Crystals with the Heusler structure: lattice parameter a and density

The values of lattice parameter a and density in this table are calculated, not measured. They come from SevenNet-l3i5 runs in SevenNet for 9 crystals with the Heusler structure. The mean atomic mass needs no calculation. The formula fixes it.

```
crystal  mean atomic mass (u)  a (Å)  density (g/cm³)
VAlFe2                  47.40  5.708              6.8
Mn2FeIr                 89.49  5.886             11.7
FeRu2Si                 71.52  5.915              9.2
AlRu2W                 103.24  6.150             11.8
TiNbRu2                 85.73  6.279              9.2
TaAgRu2                122.74  6.343             12.8
ScNbRu2                 85.00  6.381              8.7
ScZn2Au                 93.17  6.440              9.3
LiAg2Sn                 85.35  6.697              7.6
```

Of all entries, TaAgRu2 shows the highest density (12.8 g/cm³). The lowest density belongs to VAlFe2 (6.8 g/cm³). Where the mean atomic mass is higher, the density is mostly higher too. Compare LiAg2Sn with FeRu2Si. The mean atomic mass of LiAg2Sn is higher, at 85.35 u versus 71.52 u. Its density, at 7.6 g/cm³ versus 9.2 g/cm³, is lower all the same. More room per atom explains why LiAg2Sn is less dense than FeRu2Si. The volume per atom is 18.77 Å³ for LiAg2Sn and 12.93 Å³ for FeRu2Si. This difference outweighs the heavier atoms of LiAg2Sn. Density depends on nothing but these two quantities.